PBEsol calculations in VASP give the maximum shift of a host atom and outward shift of the neighbours of the 12 point defects in crystals that contain scandium listed here.

| crystal | crystal structure | defect | max. shift of a host atom (Å) | mean outward shift of neighbours (Å) |
|---|---|---|---|---|
| Sc2InN3 | C2/m | Sc-on-In antisite, cell of 24 atoms | 0.1 | −0.051 |
| ScInSb2Te6 | – | In-on-Sb antisite (site 1 of 2), sheet, cell of 20 atoms | 0.1 | −0.030 |
| ScNiSb | half-Heusler | Ni-on-Sc antisite, cell of 24 atoms | 0.1 | −0.025 |
| LuMg6Sc | P-6m2 | Mg vacancy (site 1 of 2), cell of 23 atoms | 0.1 | −0.009 |
| LiScO2 | I4_1/amd | O vacancy, cell of 31 atoms | 0.1 | 0.041 |
| ScTaInC | P-6m2 | Ta vacancy, cell of 31 atoms | 0.1 | 0.077 |
| Sc6InN7 | R-3m | N vacancy (site 3 of 4), cell of 41 atoms | 0.1 | 0.099 |
| ScAlO3 | R32 | Sc-on-Al antisite, cell of 40 atoms | 0.2 | 0.118 |
| Sc5In2N7 | C2/m | Sc vacancy (site 1 of 3), cell of 27 atoms | 0.1 | 0.143 |
| ScAl4InN6 | P3m1 | Sc-on-Al antisite (site 3 of 4), cell of 36 atoms | 0.2 | 0.143 |
| Sc5InN6 | P-3m1 | Sc vacancy (site 1 of 3), cell of 35 atoms | 0.2 | 0.156 |
| LaScO3 | Pnma | La-on-Sc antisite, cell of 40 atoms | 0.3 | 0.187 |

Crystals with a larger maximum shift of a host atom mostly have a larger outward shift of the neighbours as well. One exception is the Sc-on-Al antisite in ScAlO3. Its maximum shift of a host atom is larger than that of the Sc vacancy in Sc5In2N7, 0.2 Å against 0.1 Å, but its outward shift of the neighbours is smaller, 0.118 Å against 0.143 Å. The largest outward shift of the neighbours in the table belongs to the La-on-Sc antisite in LaScO3, 0.187 Å, the smallest to the Sc-on-In antisite in Sc2InN3, −0.051 Å.